Take 10 crystals that contain aluminium. Their maximum zone-centre phonon frequencies without LO shift were worked out with PBEsol+D3(BJ) in VASP, and that is what the table shows. The mean atomic mass is just the formula worked out, not something the calculations produce.

| crystal | structure | mean atomic mass (u) | max. phonon at Γ, no LO shift (cm⁻¹) |
|---|---|---|---|
| AlSb | zinc blende | 74 | 323.0 |
| AlGa2As3 | P3m1 | 65 | 376.1 |
| LiAlSi | half-Heusler | 21 | 390.8 |
| Al4SbAs3 | P-43m | 57 | 391.3 |
| Al4As3P | Amm2 | 45 | 415.0 |
| AlP | wurtzite | 29 | 445.5 |
| AlP | zinc blende | 29 | 446.6 |
| AlBP2 | P-4m2 | 25 | 677.9 |
| Al2O3 | R-3c | 20 | 752.5 |
| NaAlH4 | I4_1/a | 9 | 1772.9 |

If you run down the column, NaAlH4 has the highest maximum zone-centre phonon frequency without LO shift at 1772.9 cm⁻¹, and AlSb has the lowest at 323.0 cm⁻¹. On the whole, the higher the maximum zone-centre phonon frequency without LO shift, the lower the mean atomic mass, as a rule rather than without fail. An exception is AlP (wurtzite): its maximum zone-centre phonon frequency without LO shift is higher than that of LiAlSi (445.5 cm⁻¹ against 390.8 cm⁻¹), yet its mean atomic mass is higher (29 u against 21 u).